# The outward shift of the neighbours and gap between filled and empty levels of point defects in crystals that contain silicon

The table below lists the outward shift of the neighbours and gap between filled and empty levels of 15 point defects in crystals that contain silicon, calculated with PBE in the unnamed code.

```
crystal       crystal structure                                             defect  mean outward shift of neighbours (Å)  gap between filled and empty levels (eV)
Si2GeN4                    Imma         Si vacancy (4-fold site), cell of 27 atoms                                  0.31                                     0.000
HfSiO4                 I4_1/amd                       Hf vacancy, cell of 35 atoms                                  0.14                                     0.000
ZnSiP2                    I-42d                 Zn-on-P antisite, cell of 32 atoms                                  0.13                                     0.000
HfPtSi             half-Heusler                       Si vacancy, cell of 23 atoms                                  0.07                                     0.000
Si3GeSn4O16                Imm2         Sn vacancy (site 3 of 4), cell of 23 atoms                                  0.07                                     0.000
SiGe                   wurtzite                Ge-on-Si antisite, cell of 36 atoms                                  0.04                                     0.344
MgZnSi2N4                  P2_1          N vacancy (site 1 of 4), cell of 31 atoms                                  0.02                                     0.405
Si3Ge2SnN8                   Pm          N vacancy (site 8 of 8), cell of 27 atoms                                  0.01                                     0.000
K2BaSi4                    Ima2        Ba vacancy (16-fold site), cell of 27 atoms                                  0.01                                     0.803
SiC                      P6_3mc          C vacancy (site 1 of 2), cell of 71 atoms                                 -0.01                                     0.000
TiPtSi                     Pnma                Ti-on-Pt antisite, cell of 24 atoms                                 -0.01                                     0.000
Si3GeO8                    P2/m                Si-on-Ge antisite, cell of 48 atoms                                 -0.08                                     3.632
ZrSi2Ge2SnN8                 Pm  Si-on-Ge antisite (site 2 of 2), cell of 28 atoms                                 -0.09                                     1.869
TiSiO4                       P2          O vacancy (site 6 of 6), cell of 35 atoms                                 -0.26                                     2.336
Si2GeO6                      C2          O vacancy (site 3 of 3), cell of 53 atoms                                 -0.32                                     4.213
```

- The outward shift of the neighbours ranges from -0.32 Å for the O vacancy in Si2GeO6 up to 0.31 Å for the Si vacancy in Si2GeN4.
- We can see a general tendency here: where the gap between filled and empty levels is larger, the outward shift of the neighbours is mostly smaller.
- Looking closely, the Ge-on-Si antisite in SiGe and the C vacancy in SiC do not fit the pattern. The gap between filled and empty levels is 0.344 eV for the Ge-on-Si antisite in SiGe and 0.000 eV for the C vacancy in SiC, while the outward shift of the neighbours is 0.04 Å for the Ge-on-Si antisite in SiGe and -0.01 Å for the C vacancy in SiC, so the outward shift of the neighbours of the Ge-on-Si antisite in SiGe is larger.
- Among the crystals, 5 contain oxygen. Their outward shift of the neighbours averages -0.09 Å, and that of the others averages 0.05 Å.